For 12 chlorine-doped crystals, the distance to the site's neighbours and change in volume per atom were calculated with PBEsol using the unnamed plane-wave code. The results are given in the table.

| crystal | crystal structure | defect | mean distance to neighbours (Å) | change in volume (%) |
|---|---|---|---|---|
| CuInS2 | I-42d | Cl-doped, cell of 32 atoms | 2.70 | 2.0 |
| AlGaCu2S4 | I-42m | Cl-doped, cell of 32 atoms | 2.55 | 2.0 |
| HfCu2Se3 | C2/m | Cl-doped, cell of 24 atoms | 2.81 | 0.0 |
| InAs | zinc blende | Cl-doped, cell of 32 atoms | 2.85 | 2.3 |
| SiC | zinc blende | Cl-doped, cell of 54 atoms | 2.34 | 1.9 |
| NaCu7O4 | C2/m | Cl-doped, cell of 24 atoms | 2.41 | 0.8 |
| Mg2SeS | R3m | Cl-doped, cell of 32 atoms | 2.63 | 0.9 |
| InCuSe2 | I-42d | Cl-doped, cell of 32 atoms | 2.68 | 1.1 |
| GaCuSe2 | I-42d | Cl-doped, cell of 40 atoms | 2.55 | 1.0 |
| Ni3TeO6 | R3 | Cl-doped, cell of 40 atoms | 2.28 | 3.2 |
| ZnAg2GeSe4 | I-4 | Cl-doped, cell of 32 atoms | 2.66 | 0.7 |
| Ga2CuAsSe2 | I-4m2 | Cl-doped, cell of 30 atoms | 2.58 | 1.1 |

The distance to the site's neighbours and the change in volume per atom show no systematic relation here. The 3 crystals that contain indium have a mean distance to the site's neighbours of 2.74 Å, compared with 2.53 Å for the others.